### Films that contain gallium and their band gap, ionisation energy and electron affinity

This table covers 17 films that contain gallium. For each, it gives the band gap, ionisation energy and electron affinity. We calculated them with r2SCAN in VASP. Before these calculations, the structures were relaxed with a different method, PBEsol.

```
crystal,crystal structure,film,band gap (eV),ionisation energy (eV),electron affinity (eV)
Ba9GaIn2N9(0001),–,"8 Å, In at the surface",0.907,3.10,2.2
Al5Ga3B2N10(11-20),–,"8 Å, B at the surface",2.673,5.50,2.8
GaInSbN(11-20),P3m1,3.9 Å,1.738,5.13,3.4
Ga4InSbAs4(11-20),R3m,4.1 Å,1.676,5.32,3.6
AlGaSbAs(11-20),R3m,4.2 Å,1.752,5.40,3.6
Al2GaAs3(100),I-4m2,4.0 Å,2.079,5.76,3.7
GaCuTe2(110),I-42d,4.2 Å,1.429,5.12,3.7
Al4GaP5(11-20),R3m,3.9 Å,2.476,6.19,3.7
AlGaPN(11-20),P3m1,7.0 Å,1.635,5.43,3.8
NaGaTe2(101),I4/mcm,7.8 Å,1.369,5.18,3.8
AlGaInSb3(010),Cm,13.3 Å,0.871,4.82,4.0
Ga5SbAs4(11-20),R3m,8.1 Å,1.110,5.07,4.0
Al3GaS6(010),Cm,5.4 Å,2.222,6.21,4.0
MgGaInO4(11-20),R3m,6.7 Å,2.324,6.35,4.0
Al2GaSb3(010),Imm2,13.0 Å,0.809,4.92,4.1
GaIn4As5(11-20),R3m,6.4 Å,0.616,5.14,4.5
AlGa4P5(100),I-4m2,5.8 Å,0.606,5.67,5.1
```

- The ionisation energy is highest for MgGaInO4(11-20), at 6.35 eV. It is lowest for Ba9GaIn2N9(0001), at 3.10 eV.
- In most cases, a larger band gap comes with a higher ionisation energy.
- GaInSbN(11-20) and AlGa4P5(100) break the pattern. The band gap is 1.738 eV for GaInSbN(11-20) and 0.606 eV for AlGa4P5(100). The ionisation energy is 5.13 eV for GaInSbN(11-20) and 5.67 eV for AlGa4P5(100), so that of GaInSbN(11-20) is lower.